This table holds the isotopically pure lattice thermal conductivity at 300 K and mean nearest-neighbour distance of 14 crystals that contain oxygen. The numbers come from PET-MAD-S 1.6 calculations run in UPET 0.3.1. The mean atomic mass is taken from the formula. It is not a result of the calculations.

```json
[
  {"crystal": "SrMoO4", "structure": "I4_1/a", "lattice thermal conductivity at 300 K, single isotopes (W/(m K))": 3.7, "mean atomic mass (u)": 41.3, "mean nearest-neighbour distance (Å)": 1.91},
  {"crystal": "CaSO4", "structure": "Cmcm", "lattice thermal conductivity at 300 K, single isotopes (W/(m K))": 4.8, "mean atomic mass (u)": 22.7, "mean nearest-neighbour distance (Å)": 1.62},
  {"crystal": "Na2O", "structure": "rutile", "lattice thermal conductivity at 300 K, single isotopes (W/(m K))": 7.3, "mean atomic mass (u)": 20.7, "mean nearest-neighbour distance (Å)": 2.27},
  {"crystal": "AgBO2", "structure": "I-42d", "lattice thermal conductivity at 300 K, single isotopes (W/(m K))": 7.4, "mean atomic mass (u)": 37.7, "mean nearest-neighbour distance (Å)": 1.72},
  {"crystal": "LiAlO2", "structure": "P4_12_12", "lattice thermal conductivity at 300 K, single isotopes (W/(m K))": 18.1, "mean atomic mass (u)": 16.5, "mean nearest-neighbour distance (Å)": 1.80},
  {"crystal": "ZnInNO", "structure": "Pmc2_1", "lattice thermal conductivity at 300 K, single isotopes (W/(m K))": 18.7, "mean atomic mass (u)": 52.6, "mean nearest-neighbour distance (Å)": 2.04},
  {"crystal": "Si2As2O", "structure": "Cmc2_1", "lattice thermal conductivity at 300 K, single isotopes (W/(m K))": 19.1, "mean atomic mass (u)": 44.4, "mean nearest-neighbour distance (Å)": 1.94},
  {"crystal": "MgO", "structure": "R-3m", "lattice thermal conductivity at 300 K, single isotopes (W/(m K))": 19.9, "mean atomic mass (u)": 20.2, "mean nearest-neighbour distance (Å)": 2.10},
  {"crystal": "LiGeBO4", "structure": "I-4", "lattice thermal conductivity at 300 K, single isotopes (W/(m K))": 20.5, "mean atomic mass (u)": 22.1, "mean nearest-neighbour distance (Å)": 1.59},
  {"crystal": "MgGa2O4", "structure": "spinel", "lattice thermal conductivity at 300 K, single isotopes (W/(m K))": 20.8, "mean atomic mass (u)": 32.5, "mean nearest-neighbour distance (Å)": 1.98},
  {"crystal": "TiSi3O8", "structure": "Cmmm", "lattice thermal conductivity at 300 K, single isotopes (W/(m K))": 25.7, "mean atomic mass (u)": 21.7, "mean nearest-neighbour distance (Å)": 1.79},
  {"crystal": "NaNbO2", "structure": "P6_3/mmc", "lattice thermal conductivity at 300 K, single isotopes (W/(m K))": 28.9, "mean atomic mass (u)": 37.0, "mean nearest-neighbour distance (Å)": 2.20},
  {"crystal": "Si2P2O", "structure": "Cmc2_1", "lattice thermal conductivity at 300 K, single isotopes (W/(m K))": 32.2, "mean atomic mass (u)": 26.8, "mean nearest-neighbour distance (Å)": 1.88},
  {"crystal": "MgAl2O4", "structure": "spinel", "lattice thermal conductivity at 300 K, single isotopes (W/(m K))": 33.7, "mean atomic mass (u)": 20.3, "mean nearest-neighbour distance (Å)": 1.92}
]
```

Of all crystals in the table, MgAl2O4 has the highest isotopically pure lattice thermal conductivity at 300 K (33.7 W/(m K)). SrMoO4 has the lowest isotopically pure lattice thermal conductivity at 300 K (3.7 W/(m K)). Isotopically pure lattice thermal conductivity at 300 K and mean atomic mass seem unrelated in this set of crystals. Neither follows the other in a clear way. Take the 3 crystals that contain silicon. On average, their isotopically pure lattice thermal conductivity at 300 K is 25.7 W/(m K). The other crystals average 16.7 W/(m K).